Worked example: mean nearest-neighbour distance, longitudinal speed of sound and formation energy of crystals of four elements

We start from a table of 7 crystals of four elements. The columns give the mean nearest-neighbour distance, longitudinal speed of sound and formation energy, which were obtained from PET-OMat-S calculations run in UPET 0.3.1. Note the difference in kind here: the mean atomic mass comes from the formula alone, not from the calculations.

| crystal | structure | mean nearest-neighbour distance (Å) | longitudinal speed of sound (km/s) | formation energy (eV/atom) | mean atomic mass (u) |
|---|---|---|---|---|---|
| TiTa8NbMo2 | P-1 | 2.769 | 4.21 | -0.0490 | 148 |
| Li4P3C2N | Amm2 | 1.802 | 5.02 | -0.2119 | 16 |
| MnFeNiPd | Pmm2 | 2.571 | 5.09 | -0.0460 | 69 |
| RhRu3W2Mo2 | Pm | 2.725 | 5.23 | 0.0430 | 121 |
| Ti2NiPdSi4 | Pm | 2.444 | 6.15 | -0.4439 | 47 |
| TaW2MoC4 | Amm2 | 2.214 | 6.94 | -0.2259 | 87 |
| Si4GeSn2C5 | Pm | 1.972 | 7.54 | 0.2824 | 40 |

Comparing mean nearest-neighbour distance with formation energy, we find no clear relation between the two in this table. Of all the crystals listed, Si4GeSn2C5 has the highest formation energy, 0.2824 eV/atom, while Ti2NiPdSi4 has the lowest, -0.4439 eV/atom.